Band gaps of crystals that contain phosphorus

Listed below are the band gaps of 9 crystals that contain phosphorus, as calculated with LDA in VASP 6.6.1. Before these calculations, the crystal structures had been relaxed with HSE06. The mean atomic mass is not a result of the calculations. It follows directly from the chemical formula.

```
crystal                   band gap (eV)  mean atomic mass (u)
Ca2PN3 (Cmce)                     2.504                  25.5
Na4P3C4N (Amm2)                   2.127                  20.6
Na4P3C4N (Pmm2)                   1.830                  20.6
Al2AsP (Pmn2_1)                   1.537                  40.0
CdP2 (Pna2_1)                     1.327                  58.1
CdGeP2 (I-42d)                    0.688                  61.7
Al3AgAsPTe2 (I2_12_12_1)          0.622                  68.7
LaZnPO (P4/nmm)                   0.509                  62.8
Al3AgP2Te2 (P-4m2)                0.507                  63.2
```

A larger band gap usually comes with a lower mean atomic mass in this table, with some exceptions. For Ca2PN3 and Na4P3C4N (Pmm2) the tendency is reversed: band gap 2.504 eV against 1.830 eV, mean atomic mass 25.5 u against 20.6 u, so Ca2PN3 has the larger band gap but the higher mean atomic mass. The 3 crystals that contain nitrogen have a mean band gap of 2.154 eV. For the others, the mean is 0.865 eV. The largest band gap in the table belongs to Ca2PN3, at 2.504 eV, and the smallest to Al3AgP2Te2, at 0.507 eV. Compared with measurements, band gaps from LDA are usually too small.